Films with (11-20) faces: ionisation energy, electron affinity and band gap

The ionisation energy, electron affinity and band gap given here for 14 films with (11-20) faces are computed values. They come from PBE+D4 calculations carried out with CP2K. Before these calculations, all structures had been relaxed with PBEsol.

```
crystal             crystal structure   film  ionisation energy (eV)  electron affinity (eV)  band gap (eV)
Al3Ga2SbAs4(11-20)                R3m  6.1 Å                   5.112                    4.95          0.157
InCuO2(11-20)                P6_3/mmc  6.6 Å                   4.604                    4.37          0.230
AlInTeC(11-20)                    R3m  7.1 Å                   4.567                    4.12          0.446
GaIn4As5(11-20)                   R3m  8.5 Å                   4.798                    3.84          0.956
Ga2InSb2As(11-20)                P3m1  4.3 Å                   4.801                    3.65          1.151
InAlN2(11-20)                    P3m1  6.6 Å                   5.460                    4.24          1.225
GaBP2(11-20)                     P3m1  3.5 Å                   5.672                    4.38          1.287
GaAs(11-20)                  wurtzite  4.0 Å                   5.318                    3.54          1.776
LiAgF2(11-20)                P6_3/mmc  7.3 Å                   6.294                    4.43          1.865
GaAlN2(11-20)                     R3m  9.4 Å                   5.668                    3.58          2.085
CdZnS2(11-20)                    P3m1  7.9 Å                   6.147                    3.90          2.247
Zn2SeS(11-20)                    P3m1  5.8 Å                   6.059                    3.46          2.599
Mg3Te2S(11-20)                   P3m1  4.4 Å                   5.923                    3.26          2.665
BaCa2S3(11-20)                  P-3m1  4.1 Å                   4.700                    1.82          2.877
```

- Electron affinity and band gap tend to move in opposite directions. Where the electron affinity is larger, the band gap is usually smaller.
- LiAgF2(11-20) and GaIn4As5(11-20) run against this trend. LiAgF2(11-20) has the larger electron affinity (4.43 eV against 3.84 eV). Yet its band gap is larger, at 1.865 eV against 0.956 eV.
- Another exception is found for GaBP2(11-20) and AlInTeC(11-20). The electron affinity of GaBP2(11-20) is larger, at 4.38 eV compared with 4.12 eV for AlInTeC(11-20). Yet the band gap of GaBP2(11-20) is larger, at 1.287 eV compared with 0.446 eV.